For each of 8 crystals that contain sulfur, the following table gives the band gap and volume per atom as calculated with r2SCAN+D3(BJ) in VASP 6.6.1.

```
crystal      structure  band gap (eV)  volume per atom (Å³)
ZrHf2Se2S4        C2/m            1.1                23.365
SiSeS             P2/m            0.9                19.830
TaNbS4              Cm            0.0                19.424
NbTeS              R3m            0.0                23.182
TaInSe2S2           Pm            0.4                24.200
Nb3WTeSe4S3         Cm            0.0                21.460
Ga3Te2S           C2/m            1.3                28.180
Al8Se7S             Pm            1.5                24.456
```

Crystals with a larger band gap tend to have a larger volume per atom as well. Compared with NbTeS, SiSeS has a larger band gap (0.9 eV vs. 0.0 eV) and still a smaller volume per atom (19.830 Å³ vs. 23.182 Å³), contrary to the trend. Of all entries, TaNbS4 has the smallest volume per atom at 19.424 Å³, whereas Ga3Te2S reaches 28.180 Å³, the largest volume per atom listed. The 3 crystals that contain niobium have a mean volume per atom of 21.355 Å³, compared with 24.006 Å³ for the rest.